**Volume per atom and density of crystals of space group P3m1**

This table contains calculated values of volume per atom and density for 9 crystals of space group P3m1. All calculations were done in Quantum ESPRESSO using PBE.

| crystal | volume per atom (Å³) | density (g/cm³) |
|---|---|---|
| Ta4WMoC6 | 10.9 | 13.61 |
| Ta2Nb3CN4 | 11.0 | 10.66 |
| ScGa2InN4 | 13.5 | 5.45 |
| GaIn3N4 | 14.9 | 6.54 |
| Al2BAs3 | 20.3 | 3.94 |
| Ga2BAs3 | 20.4 | 5.09 |
| AlGa2SbAs2 | 25.7 | 4.72 |
| GaIn2As2P | 26.6 | 5.00 |
| Cd3TeSe2 | 32.0 | 5.39 |

The density is highest for Ta4WMoC6 (13.61 g/cm³) and lowest for Al2BAs3 (3.94 g/cm³). There is a tendency for the volume per atom to be smaller in crystals whose density is higher. Cd3TeSe2 has a higher density than Al2BAs3 (5.39 g/cm³ against 3.94 g/cm³), but its volume per atom is larger (32.0 Å³ against 20.3 Å³). The atoms of Cd3TeSe2 are heavier on average than those of Al2BAs3 (104 u against 48 u). This is why Cd3TeSe2 is denser despite taking up more volume per atom. For ScGa2InN4 and Cd3TeSe2, the density is nearly the same (5.45 g/cm³, 5.39 g/cm³), whereas the volume per atom is 13.5 Å³ for ScGa2InN4 and 32.0 Å³ for Cd3TeSe2.

The calculated densities are expected to be slightly low, since PBE usually gives volumes slightly larger than measured.